# Crystals that contain copper and their Poisson's ratio, density and volume per atom

For 10 crystals that contain copper, Poisson's ratio, density and volume per atom were calculated with the chgnet package at the CHGNet 0.3.0 level, and the results are collected below. As for the mean atomic mass, it is given by the formula rather than computed.

| crystal | structure | Poisson's ratio | density (g/cm³) | volume per atom (Å³) | mean atomic mass (u) |
|---|---|---|---|---|---|
| MnCuO2 | P4/mmm | 0.37 | 5.97 | 10.461 | 38 |
| NiCuO4 | Imma | 0.29 | 4.57 | 11.276 | 31 |
| CoCu3Pd4O8 | R-3m | 0.42 | 7.33 | 11.372 | 50 |
| CaCuO2 | P4/mmm | 0.31 | 4.69 | 12.006 | 34 |
| LaHf2CuO6 | P4/mmm | 0.39 | 7.95 | 13.690 | 66 |
| Sr4MnCuO6 | C2/m | 0.31 | 5.13 | 15.236 | 47 |
| MnCuSb | half-Heusler | 0.44 | 7.14 | 18.627 | 80 |
| ZnCu2GeS4 | I-42m | 0.43 | 4.29 | 19.049 | 49 |
| CuCl | zinc blende | 0.46 | 4.18 | 19.686 | 49 |
| Mg2Cu | antifluorite | 0.37 | 3.07 | 20.229 | 37 |

Crystals with a higher mean atomic mass mostly have a higher Poisson's ratio as well, though not in every case. Against this trend, LaHf2CuO6 has a higher mean atomic mass than CuCl (66 u and 49 u), but its Poisson's ratio of 0.39 is lower than the 0.46 of CuCl. Of the crystals listed, 6 contain oxygen. Their mean Poisson's ratio is 0.35, while the remaining ones average 0.42.